# Volume per atom, Debye temperature and shear modulus in a set of crystals that contain germanium

The table covers 8 crystals that contain germanium. Its columns give the volume per atom, Debye temperature and shear modulus, computed with MACE-MPA-0 in MACE.

| crystal | structure | volume per atom (Å³) | elastic Debye temperature (K) | shear modulus (GPa) |
|---|---|---|---|---|
| WSiGe | P3_212 | 14.19 | 478.89 | 135.8 |
| TaWSi2Ge2 | Cm | 14.89 | 473.47 | 131.7 |
| Mg4SiGeO8 | F-43m | 10.14 | 784.75 | 101.0 |
| Co2NiIrGe4 | Pm | 14.10 | 350.89 | 62.9 |
| CoPd3Si2Ge2 | Pm | 14.70 | 352.62 | 54.9 |
| LuScGe2O7 | C2 | 13.22 | 433.46 | 51.3 |
| Si3Ge2SnC2 | Cm | 16.19 | 350.91 | 33.7 |
| WSiGe | C2/m | 14.35 | 521.74 | 162.7 |

Crystals with a higher shear modulus tend to have a higher Debye temperature as well. The rule is not strict. WSiGe (P3_212) is an exception. Its shear modulus is higher than that of Mg4SiGeO8 (135.8 GPa against 101.0 GPa). Yet its Debye temperature is lower: 478.89 K against 784.75 K. Likewise, compare Co2NiIrGe4 with LuScGe2O7. With 62.9 GPa, Co2NiIrGe4 has the higher shear modulus, while LuScGe2O7 has 51.3 GPa. Still, the Debye temperature of Co2NiIrGe4 is lower: 350.89 K, whereas LuScGe2O7 has 433.46 K. Mg4SiGeO8 has the highest Debye temperature in the table, at 784.75 K. Co2NiIrGe4 has the lowest Debye temperature, at 350.89 K.